Calculated densities of states near the Fermi level of crystals that contain fluorine

For 9 crystals that contain fluorine, densities of states near the Fermi level were computed with VASP at the PBEsol level and are collected below. Prior to these calculations, the geometries were relaxed using PBE. No calculation enters the mean atomic mass, which is fixed by the formula.

<table>
<tr><th>crystal</th><th>mean atomic mass (u)</th><th>DOS within 0.2 eV of the Fermi level (states/eV per atom)</th></tr>
<tr><td>Y2ClF (R3m)</td><td>58.07</td><td>1.697</td></tr>
<tr><td>K2WCl2F4 (P4/mmm)</td><td>45.44</td><td>0.893</td></tr>
<tr><td>Na2WCl2F4 (P4/mmm)</td><td>41.86</td><td>0.873</td></tr>
<tr><td>Tl3RuF6 (Fm-3m)</td><td>82.82</td><td>0.749</td></tr>
<tr><td>Na2CrFeF6 (C2/m)</td><td>26.78</td><td>0.692</td></tr>
<tr><td>Cu3Br4F2 (I4/mmm)</td><td>60.92</td><td>0.653</td></tr>
<tr><td>Cu2AgF4 (Cmmm)</td><td>44.42</td><td>0.568</td></tr>
<tr><td>Cs2AuF4 (I4/mmm)</td><td>76.97</td><td>0.405</td></tr>
<tr><td>K2PdF4 (I4/mmm)</td><td>37.23</td><td>0.241</td></tr>
</table>

We see no systematic dependence of density of states near the Fermi level on mean atomic mass here. The 3 crystals that contain chlorine have a mean density of states near the Fermi level of 1.154 states/eV per atom, the others 0.551 states/eV per atom. Some of these crystals exist only on paper, and calculations of this type cannot tell whether all of them can be made.